# Crystals that contain gallium: calculated minimum direct gaps

The table below lists the minimum direct gaps of 6 crystals that contain gallium, calculated with LDA in Quantum ESPRESSO 7.5. The structures entering these calculations had been optimized with PBEsol. The mean atomic mass was obtained from the formula and not from the calculations.

| crystal | mean atomic mass (u) | minimum direct gap (eV) |
|---|---|---|
| GaInS2 (Pmn2_1) | 62 | 1.579 |
| RbHf2GaO6 (P4/mmm) | 61 | 1.744 |
| GaIn2N3 (P-3m1) | 57 | 0.676 |
| GaAlP2 (R3m) | 40 | 1.819 |
| Sc2GaInO6 (R3) | 37 | 3.819 |
| Na2AlGaO4 (C2/m) | 26 | 4.032 |

Among the crystals considered, Na2AlGaO4 has the largest minimum direct gap (4.032 eV) and GaIn2N3 the smallest (0.676 eV). The data indicate an inverse tendency: where the minimum direct gap is larger, the mean atomic mass is mostly lower. An exception is GaInS2: its minimum direct gap (1.579 eV) is larger than that of GaIn2N3 (0.676 eV), yet its mean atomic mass (62 u) is higher than that of GaIn2N3 (57 u). Separating the 3 crystals that contain oxygen from the others gives mean values of the minimum direct gap of 3.198 eV and 1.358 eV, respectively.